The table lists the Fermi velocity, density of states near the Fermi level and mean nearest-neighbour distance of 6 crystals that contain aluminium, calculated with PBEsol in GPAW 26.7.0.

| crystal | structure | mean Fermi velocity (×10⁵ m/s) | DOS within 0.2 eV of the Fermi level (states/eV per atom) | mean nearest-neighbour distance (Å) |
|---|---|---|---|---|
| AlGaIrRu | P4mm | 5.51 | 0.407 | 2.5749 |
| Al2Rh | P4/mmm | 7.28 | 0.419 | 2.5360 |
| AlCdNiCu | F-43m | 8.64 | 0.373 | 2.6136 |
| AlNi3 | P-6m2 | 2.21 | 1.274 | 2.4390 |
| NbAlAgRu | I-4m2 | 3.19 | 0.986 | 2.6864 |
| AlNi3 | Fm-3m | 3.06 | 0.728 | 2.4264 |

The Fermi velocity and the density of states near the Fermi level mostly move in opposite directions across the table. One exception is Al2Rh compared with AlGaIrRu. Its Fermi velocity is higher (7.28 ×10⁵ m/s against 5.51 ×10⁵ m/s), while its density of states near the Fermi level is higher (0.419 states/eV per atom against 0.407 states/eV per atom). AlNi3 (P-6m2) tops the table in density of states near the Fermi level with 1.274 states/eV per atom. AlCdNiCu sits at the bottom with 0.373 states/eV per atom.